Point defects in crystals that contain boron: maximum shift of a host atom and maximum gap near the Fermi level

The table holds 8 point defects in crystals that contain boron. It lists their maximum shift of a host atom and maximum gap near the Fermi level. VASP 6.6.1 was used to compute these with r2SCAN.

| crystal | crystal structure | defect | max. shift of a host atom (Å) | max. gap near the Fermi level (eV) |
|---|---|---|---|---|
| Ga2B3N5 | Cm | N vacancy (site 5 of 5), cell of 29 atoms | 0.58 | 1.39 |
| B6AsP5 | Cm | As-on-P antisite (site 5 of 5), cell of 36 atoms | 0.08 | 1.34 |
| B6PN5 | R3 | P-on-B antisite (site 1 of 4), cell of 48 atoms | 0.28 | 1.83 |
| B2SbAs | R3m | B vacancy (next to 3 As and 1 Sb), cell of 31 atoms | 0.13 | 0.45 |
| AlBN2 | R3m | N vacancy (next to 1 Al and 3 B), cell of 27 atoms | 0.38 | 1.75 |
| GaBN2 | P3m1 | N vacancy (next to 3 B and 1 Ga), cell of 35 atoms | 0.43 | 2.45 |
| BPO4 | I-4 | P-on-B antisite, cell of 30 atoms | 0.68 | 4.17 |
| BAs | zinc blende | As vacancy, cell of 31 atoms | 0.13 | 0.51 |

Of all crystals here, the P-on-B antisite in BPO4 has the largest maximum shift of a host atom. Its value is 0.68 Å. The smallest maximum shift of a host atom is that of the As-on-P antisite in B6AsP5, at 0.08 Å. The maximum shift of a host atom mostly grows with the maximum gap near the Fermi level. A few crystals may break this pattern. An exception: the P-on-B antisite in B6PN5 has a maximum gap near the Fermi level of 1.83 eV, above the 1.39 eV of the N vacancy in Ga2B3N5. Its maximum shift of a host atom, 0.28 Å, is smaller than the 0.58 Å of the N vacancy in Ga2B3N5.